To get a feel for how such data can be read, we start from a table of 12 films that contain palladium. Their work function, surface energy and density of states near the Fermi level were calculated with PBE in CP2K.

<table>
<tr><th>crystal</th><th>crystal structure</th><th>film</th><th>work function (eV)</th><th>surface energy (J/m²)</th><th>DOS within 0.2 eV of the Fermi level (states/eV per atom)</th></tr>
<tr><td>BaPd2As2(100)</td><td>I4/mmm</td><td>6.8 Å</td><td>3.641</td><td>0.680</td><td>0.582</td></tr>
<tr><td>HfPdBi(110)</td><td>I4mm</td><td>14.3 Å</td><td>3.991</td><td>0.992</td><td>0.709</td></tr>
<tr><td>LaPd2Sb2(100)</td><td>P4/nmm</td><td>7.1 Å</td><td>4.085</td><td>0.737</td><td>0.538</td></tr>
<tr><td>NiPdSiGe(010)</td><td>Pmc2_1</td><td>5.9 Å</td><td>4.167</td><td>1.500</td><td>0.504</td></tr>
<tr><td>Fe2CoPd(110)</td><td>P4/mmm</td><td>7.8 Å</td><td>4.230</td><td>2.021</td><td>0.807</td></tr>
<tr><td>Ti3Pd5(110)</td><td>P4/mmm</td><td>9.3 Å</td><td>4.271</td><td>1.498</td><td>0.847</td></tr>
<tr><td>NbPdSi(001)</td><td>Pnma</td><td>3.7 Å</td><td>4.284</td><td>2.058</td><td>0.722</td></tr>
<tr><td>AuPdSn2(10-10)</td><td>P-3m1</td><td>14.7 Å</td><td>4.294</td><td>0.674</td><td>0.445</td></tr>
<tr><td>PdGe(001)</td><td>Pnma</td><td>12.7 Å</td><td>4.462</td><td>1.194</td><td>0.484</td></tr>
<tr><td>PdWSi(010)</td><td>Pnma</td><td>7.3 Å</td><td>4.654</td><td>1.967</td><td>0.482</td></tr>
<tr><td>CoPdSeO(11-20)</td><td>R3m</td><td>4.8 Å</td><td>4.898</td><td>0.555</td><td>1.060</td></tr>
<tr><td>PdPtSi(110)</td><td>half-Heusler</td><td>10.1 Å</td><td>5.054</td><td>1.248</td><td>0.395</td></tr>
</table>

Reading down the column, we find that the surface energy is highest for NbPdSi(001), at 2.058 J/m², and lowest for CoPdSeO(11-20), at 0.555 J/m². Sorting the table by work function leaves the values of surface energy in no recognisable order, so the two appear unrelated in this set. The mean surface energy is 1.693 J/m² for the 4 crystals that contain silicon and 1.044 J/m² for the crystals that remain.